### Change in volume per atom and substitution energy of point defects in crystals that contain iridium

The table below lists the change in volume per atom and substitution energy of 7 point defects in crystals that contain iridium, all calculated with SevenNet-l3i5 in SevenNet.

| crystal | crystal structure | defect | change in volume (%) | substitution energy (eV) |
|---|---|---|---|---|
| CaIrO3 | Cmcm | F-doped, cell of 30 atoms | 0.7 | -0.875 |
| TaAl4Ir5 | P4/mmm | Ti-doped, cell of 40 atoms | -0.2 | -0.601 |
| AlIr | CsCl type | Ni-doped, cell of 32 atoms | -0.5 | 0.470 |
| IrMo3 | Pm-3n | Ni-doped, cell of 32 atoms | -0.8 | 0.479 |
| Ba2IrO4 | I4/mmm | Se-doped, cell of 35 atoms | 3.8 | 2.502 |
| IrRuO4 | Cmmm | P-doped, −1.5% biaxial strain in the (100) plane, cell of 24 atoms | 2.5 | 2.547 |
| IrO2 | P4_2/mnm | H-doped, cell of 24 atoms | -0.3 | 3.067 |

The substitution energy did not follow the change in volume per atom in any clear way across these crystals. Defects carried no charge in these calculations. Their energies were referenced to the pure elements, which served as the source and sink of the exchanged atoms.